## Minimum direct gaps of crystals that contain carbon: calculated values

The table lists the minimum direct gaps of 7 crystals that contain carbon, calculated with r2SCANh in VASP. Structural relaxation had been performed beforehand with HSE06+D3. The mean atomic mass was not a result of the calculations but followed from the chemical formula.

```
crystal,structure,mean atomic mass (u),minimum direct gap (eV)
CO2,rutile,15,8.5
H6C8O,P2_1,8,3.7
H6C8S,P2_1,9,3.5
H6SeC8,P2_1,12,3.2
TeH6C8,P2_1,15,2.8
H4C8N,P-1,9,2.2
H5C9SClO,P-1,12,2.0
```

Of the crystals listed, CO2 had the largest minimum direct gap (8.5 eV) and H5C9SClO the smallest (2.0 eV). We found no systematic connection between the minimum direct gap and the mean atomic mass here.